**Computed elastic constant C33 and basal-plane Drude plasma energy for crystals of space group P4/mmm**

Below are 14 crystals of space group P4/mmm. Their elastic constant C33 and basal-plane Drude plasma energy were calculated with PBEsol. The program was the unnamed code.

```
crystal	C33 (GPa)	basal-plane Drude plasma energy (eV)
V3Mo	322.1	7.393
Ti2RuMo	342.7	6.932
In2Rh	223.1	6.682
MgPt2W	283.5	6.349
Ti3Ru2Mo	368.4	5.886
AlRh2W	376.0	5.306
AlCo2W	365.6	4.835
TiVC2	650.8	4.783
TiGaRu2	362.3	4.438
Ta3Ru2W	428.3	4.325
AlMo3	308.3	4.291
Ti3Al2W	185.3	3.174
NbNi2Rh	358.5	2.967
Ti3AlRu2	190.6	2.804
```

There is no clear link between the elastic constant C33 and the basal-plane Drude plasma energy in this set. AlCo2W (365.6 GPa) and NbNi2Rh (358.5 GPa) are close in elastic constant C33. In basal-plane Drude plasma energy they are far apart, at 4.835 eV and 2.967 eV.